# Densities of states near the Fermi level for crystals of space group Pmmm

The table lists the densities of states near the Fermi level of 12 crystals of space group Pmmm, calculated with MS2 in VASP. Structures: relaxed with r2SCAN before these calculations. The mean atomic mass is not a calculated result. It follows from the formula.

| crystal | mean atomic mass (u) | DOS within 0.2 eV of the Fermi level (states/eV per atom) |
|---|---|---|
| TaCoIrRu | 133.29 | 0.741 |
| Ti2NbVN4 | 36.95 | 0.552 |
| HfTi2TaSi4 | 70.94 | 0.529 |
| ZrTi2TaSi4 | 60.03 | 0.519 |
| Ti2TaVSi4 | 55.00 | 0.501 |
| TiAl2W | 71.42 | 0.490 |
| Ti2TaNbSi4 | 60.24 | 0.417 |
| ZrNb3C4 | 52.25 | 0.351 |
| ZrTa3C4 | 85.26 | 0.313 |
| HfTi3C2N2 | 46.77 | 0.272 |
| ZrHf3C4 | 84.34 | 0.133 |
| Ge3SnS4 | 58.10 | 0.021 |

Across these crystals, the density of states near the Fermi level does not follow the mean atomic mass in any clear way. Of the listed crystals, 4 contain carbon. Their mean density of states near the Fermi level is 0.267 states/eV per atom, against 0.471 states/eV per atom for the remainder. Of all entries, TaCoIrRu shows the highest density of states near the Fermi level (0.741 states/eV per atom) and Ge3SnS4 the lowest density of states near the Fermi level (0.021 states/eV per atom). Not all crystals here are known to be makeable. Some exist only as calculated structures.